For 8 crystals that contain antimony, the volume per atom and density given below were computed with the unnamed code at the r2SCAN level. Unlike the other columns, the mean atomic mass is determined by the formula alone and not by the calculations.

<table>
<tr><th>crystal</th><th>structure</th><th>volume per atom (Å³)</th><th>density (g/cm³)</th><th>mean atomic mass (u)</th></tr>
<tr><td>In4SbAs2P</td><td>Amm2</td><td>29.5</td><td>5.4</td><td>95.2</td></tr>
<tr><td>In5Sb3</td><td>I4/mmm</td><td>27.1</td><td>7.2</td><td>117.4</td></tr>
<tr><td>La2RuSbO6</td><td>Fm-3m</td><td>13.3</td><td>7.4</td><td>59.7</td></tr>
<tr><td>Al3GaSb3P</td><td>Pm</td><td>26.8</td><td>4.2</td><td>68.4</td></tr>
<tr><td>InAlSb2</td><td>R-3m</td><td>25.9</td><td>6.2</td><td>96.3</td></tr>
<tr><td>AlInBSb3</td><td>Cm</td><td>26.9</td><td>5.3</td><td>86.3</td></tr>
<tr><td>Ga4BSb2As3</td><td>R3m</td><td>23.0</td><td>5.5</td><td>75.8</td></tr>
<tr><td>GaB5Sb3As3</td><td>Cm</td><td>17.3</td><td>5.7</td><td>59.5</td></tr>
</table>

The volume per atom ranges from 13.3 Å³ for La2RuSbO6 to 29.5 Å³ for In4SbAs2P. In general, the mean atomic mass is higher where the volume per atom is larger, although the relation is not strict. A counterexample is given by AlInBSb3 and InAlSb2. With a volume per atom of 26.9 Å³, AlInBSb3 exceeds InAlSb2 (25.9 Å³) in this respect, but its mean atomic mass, 86.3 u, is lower than the 96.3 u found for InAlSb2. In5Sb3 and AlInBSb3 are almost identical in volume per atom, with 27.1 Å³ and 26.9 Å³, but differ markedly in mean atomic mass: 117.4 u against 86.3 u. For the 4 entries that contain indium, the mean volume per atom amounts to 27.4 Å³, as against 20.1 Å³ for the rest.